I ran r2SCAN calculations in the unnamed code for 10 point defects in crystals that contain aluminium. The table gives their maximum gap near the Fermi level, change in volume per atom and distance to the site's neighbours.

| crystal | crystal structure | defect | max. gap near the Fermi level (eV) | change in volume (%) | mean distance to neighbours (Å) |
|---|---|---|---|---|---|
| Al2SiGeO7 | Cm | 7.14% F | 2.0 | 3.1 | 1.7045 |
| LaAlO3 | R-3c | Sn-doped, cell of 40 atoms | 4.5 | 3.1 | 2.0057 |
| MgAl2O4 | Cmcm | 6.25% S | 4.8 | 7.6 | 2.2167 |
| Sc4AlN5 | Immm | 20% O | 1.0 | -0.4 | 2.2584 |
| AlGaIn2P4 | Pm | 6.25% Si | 1.4 | 0.6 | 2.4870 |
| Al2SbAs | P3m1 | 16.7% Zn | 0.5 | -0.5 | 2.5042 |
| AlGaIn2As2P2 | Fmm2 | Sn-doped, cell of 32 atoms | 0.8 | 2.4 | 2.6325 |
| AlAs | zinc blende | Cl-doped, cell of 54 atoms | 1.7 | 0.2 | 2.6624 |
| AlP | zinc blende | 6.25% Br | 1.4 | 1.2 | 2.7774 |
| Al6Ge5 | R-3c | Sb-doped, cell of 66 atoms | 0.7 | 0.8 | 2.7984 |

For change in volume per atom, MgAl2O4 with 6.25% S is at the top with 7.6 %. Al2SbAs with 16.7% Zn is at the bottom with -0.5 %. Crystals with a larger change in volume per atom mostly have a larger maximum gap near the Fermi level as well. It is a tendency, not a strict rule. Against this, Sn-doped AlGaIn2As2P2 has a larger change in volume per atom than Cl-doped AlAs (2.4 % against 0.2 %). Its maximum gap near the Fermi level, 0.8 eV, is smaller than that of Cl-doped AlAs, 1.7 eV. Sb-doped Al6Ge5 and Sc4AlN5 with 20% O also go against the tendency. With 0.8 % against -0.4 %, Sb-doped Al6Ge5 has the larger change in volume per atom. Its maximum gap near the Fermi level of 0.7 eV is still smaller than the 1.0 eV of Sc4AlN5 with 20% O. The mean change in volume per atom is 4.6 % for the 3 crystals that contain oxygen. It is 0.6 % for all others.